Exercise: band gaps for a set of crystals of space group P6_3/mmc

The band gaps of 7 crystals of space group P6_3/mmc appear in the table that follows. They come from calculations with PBE+D3(BJ), carried out in Quantum ESPRESSO 7.5. The crystal structures had been relaxed beforehand with PBEsol. The mean atomic mass listed here is fixed by the formula and is not part of the computed data.

| crystal | band gap (eV) | mean atomic mass (u) |
|---|---|---|
| Ag | 0.0 | 107.87 |
| Sn | 0.0 | 118.71 |
| CaIn2 | 0.0 | 89.91 |
| AlInO3 | 2.4 | 37.96 |
| C | 3.3 | 12.01 |
| AlN | 3.4 | 20.49 |
| SiO2 | 5.4 | 20.03 |

Crystals with a larger band gap tend, on the whole, to have a lower mean atomic mass. Compare AlN with C: AlN has the larger band gap, 3.4 eV as against 3.3 eV, and yet its mean atomic mass (20.49 u) is higher than that of C (12.01 u).